### Computed density of states near the Fermi level and Fermi velocity in crystals with the fluorite structure

Calculations with PBEsol in FLEUR MaX-R8.1 give the density of states near the Fermi level and Fermi velocity of the 10 crystals with the fluorite structure listed here. Before these calculations, the structures were relaxed with a different method, PBE. The mean atomic mass follows from the formula alone and does not come from the calculations.

| crystal | DOS within 0.2 eV of the Fermi level (states/eV per atom) | mean atomic mass (u) | mean Fermi velocity (×10⁵ m/s) |
|---|---|---|---|
| IrMo2 | 1.0 | 128 | 3.65 |
| LuH2 | 0.2 | 59 | 7.11 |
| CrH2 | 0.6 | 18 | 3.25 |
| TiH2 | 0.6 | 17 | 1.91 |
| VO2 | 0.7 | 28 | 1.40 |
| PtSn2 | 0.4 | 144 | 9.01 |
| NiMo2 | 1.3 | 84 | 3.38 |
| AuBi2 | 0.3 | 205 | 12.53 |
| CoMo2 | 1.4 | 84 | 3.21 |
| ZrH2 | 0.5 | 31 | 2.56 |

The Fermi velocity ranges from 1.40 ×10⁵ m/s for VO2 to 12.53 ×10⁵ m/s for AuBi2. The mean atomic mass generally follows the Fermi velocity. A higher Fermi velocity usually comes with a higher mean atomic mass, though not in every case. The trend does not hold everywhere. Compared with ZrH2, CrH2 has a higher Fermi velocity (3.25 ×10⁵ m/s against 2.56 ×10⁵ m/s), but its mean atomic mass is lower (18 u against 31 u).